The elastic constant C12, Young's modulus and density of states near the Fermi level of 6 crystals that contain tin were calculated with LDA in GPAW 26.7.0, and the results are collected in the following table.

<table>
<tr><th>crystal</th><th>C12 (GPa)</th><th>Young's modulus (GPa)</th><th>DOS within 0.2 eV of the Fermi level (states/eV per atom)</th></tr>
<tr><td>Ag3Sn (Cu3Au type)</td><td>103</td><td>78.16</td><td>0.28</td></tr>
<tr><td>Zn3Sn (Cu3Au type)</td><td>59</td><td>19.86</td><td>0.35</td></tr>
<tr><td>MgZnSn (half-Heusler)</td><td>45</td><td>72.10</td><td>0.23</td></tr>
<tr><td>YAg2Sn (Heusler)</td><td>93</td><td>57.55</td><td>0.32</td></tr>
<tr><td>MgAgPdSn (F-43m)</td><td>108</td><td>75.20</td><td>0.25</td></tr>
<tr><td>CuAgSn (I4/mmm)</td><td>62</td><td>62.68</td><td>0.31</td></tr>
</table>

As a rule, though not without exceptions, a higher density of states near the Fermi level goes together with a lower Young's modulus in this table. Ag3Sn and MgZnSn go against this tendency. Ag3Sn has the higher density of states near the Fermi level (0.28 states/eV per atom against 0.23 states/eV per atom), yet its Young's modulus is higher: 78.16 GPa against 72.10 GPa. Of all the crystals in the table, Zn3Sn has the highest density of states near the Fermi level, 0.35 states/eV per atom, and MgZnSn the lowest, 0.23 states/eV per atom.